For 8 silicon vacancies, the outward shift of the neighbours, defect formation energy and maximum shift of a host atom listed here were calculated with PET-OMat-S, using UPET 0.3.1.

| crystal | crystal structure | defect | mean outward shift of neighbours (Å) | defect formation energy (eV) | max. shift of a host atom (Å) |
|---|---|---|---|---|---|
| YScSi2O7 | C2 | Si vacancy, cell of 32 atoms | 0.31 | 14.75 | 0.784 |
| Si2GeN4 | P2_1/m | Si vacancy (site 1 of 2), cell of 27 atoms | 0.12 | 11.21 | 0.209 |
| BaSi6N8O | Imm2 | Si vacancy (next to 4 N), cell of 31 atoms | 0.22 | 10.97 | 0.426 |
| ZnSiN2 | R-3m | Si vacancy, cell of 27 atoms | 0.23 | 6.63 | 0.233 |
| NiIrSi2 | Pmn2_1 | Si vacancy (site 2 of 2), cell of 31 atoms | −0.01 | 2.56 | 0.099 |
| W2MoSi4Ge2 | Fmm2 | Si vacancy (next to 2 Ge, 3 Mo, 3 Si and 2 W), cell of 26 atoms | 0.01 | 1.99 | 0.120 |
| CoNiSi4 | C2/m | Si vacancy (site 2 of 4), cell of 35 atoms | −0.02 | 1.89 | 0.098 |
| Sc5Si3 | P6_3/mcm | Si vacancy, cell of 31 atoms | 0.01 | 0.99 | 0.093 |

Broadly, the outward shift of the neighbours and the maximum shift of a host atom move in the same direction: the larger the one, the larger the other, with some exceptions. Against this tendency, the Si vacancy in Sc5Si3 has a larger outward shift of the neighbours than the Si vacancy in NiIrSi2 (0.01 Å against −0.01 Å) but a smaller maximum shift of a host atom (0.093 Å against 0.099 Å). The 3 crystals that contain nitrogen have a mean outward shift of the neighbours of 0.19 Å, the others one of 0.06 Å. With 0.31 Å, the Si vacancy in YScSi2O7 has the largest outward shift of the neighbours in the table, and the Si vacancy in CoNiSi4 has the smallest, at −0.02 Å. Here the defects carry no charge, and their energies assume exchange of atoms with the pure elements.